I calculated the minimum direct gaps of 13 crystals that contain gallium with B1WC, using VASP, and put the results in the table below. For the structures I used r2SCAN relaxations done in advance, with a different method from the one used here. The average atomic mass is fixed by the formula, so it doesn't depend on the calculations.

```
crystal            mean atomic mass (u)  minimum direct gap (eV)
Al3GaOs2 (C2)                     88.52                      1.7
Ga2InAs3 (Imm2)                   79.84                      0.8
AlGa4In3As8 (Pm)                  78.11                      0.7
Al5GaSb6 (P-4m2)                  77.93                      1.7
Ga2InP3 (Imm2)                    57.86                      2.1
AlGa2Ag3S6 (P31c)                 56.87                      2.3
AlGa4In3P8 (Pm)                   56.13                      1.7
TaGaO4 (C2/m)                     52.44                      5.9
LaGaO3 (R-3c)                     51.33                      5.4
Ga2InN3 (Imm2)                    49.38                      1.8
AlGa4In3N8 (Pm)                   47.65                      1.8
Al2GaAsP2 (I-4m2)                 43.43                      2.5
Al5GaP6 (P-4m2)                   32.54                      2.3
```

I see a tendency for a larger minimum direct gap to come with a lower mean atomic mass, with a few entries that don't follow it. I'd point to TaGaO4 and Al5GaP6 as one exception. The minimum direct gap is 5.9 eV for TaGaO4 and 2.3 eV for Al5GaP6, while the mean atomic mass is 52.44 u for TaGaO4 and 32.54 u for Al5GaP6, so the mean atomic mass of TaGaO4 is higher despite its larger minimum direct gap. Another exception is AlGa2Ag3S6: its minimum direct gap is larger than that of Ga2InN3 (2.3 eV against 1.8 eV), yet its mean atomic mass is higher (56.87 u against 49.38 u). Taking only the 6 crystals that contain indium, the average minimum direct gap is 1.5 eV. The remaining crystals average 3.1 eV. If you follow one element down its group, AlGa4In3N8 1.8 eV, AlGa4In3P8 1.7 eV, AlGa4In3As8 0.7 eV, the minimum direct gap goes down at each step.